## Computed volume per atom, formation energy and density for crystals that contain sulfur

For 7 crystals that contain sulfur, the volume per atom, formation energy and density come from calculations with PET-MAD-S 1.6 in UPET 0.3.1. The table collects them. The calculations do not give the mean atomic mass. It is derived from the formula of each crystal.

```
crystal,volume per atom (Å³),formation energy (eV/atom),density (g/cm³),mean atomic mass (u)
Hg5Te4S (Imm2),33.47,-0.2006,7.67,154.54
MoSnS4 (Imma),22.31,-0.5802,4.25,57.15
Pb8Te4Se3S (C2/m),31.97,-0.5940,7.91,152.31
Zn2CdS3 (Imm2),21.32,-0.9499,4.40,56.56
K2SeS2 (Cmc2_1),28.11,-0.9922,2.61,44.26
K2CdSiS4 (I-42m),27.97,-1.0649,2.58,43.37
CaMgCuS3 (P-62c),20.89,-1.2231,2.97,37.35
```

As a tendency, the mean atomic mass is higher in crystals whose formation energy is higher. MoSnS4 and Pb8Te4Se3S break the tendency. With -0.5802 eV/atom, MoSnS4 has a higher formation energy than Pb8Te4Se3S, which has -0.5940 eV/atom. Yet the mean atomic mass of MoSnS4, 57.15 u, is lower than that of Pb8Te4Se3S, 152.31 u. Of all crystals in the table, Hg5Te4S has the highest formation energy and CaMgCuS3 the lowest.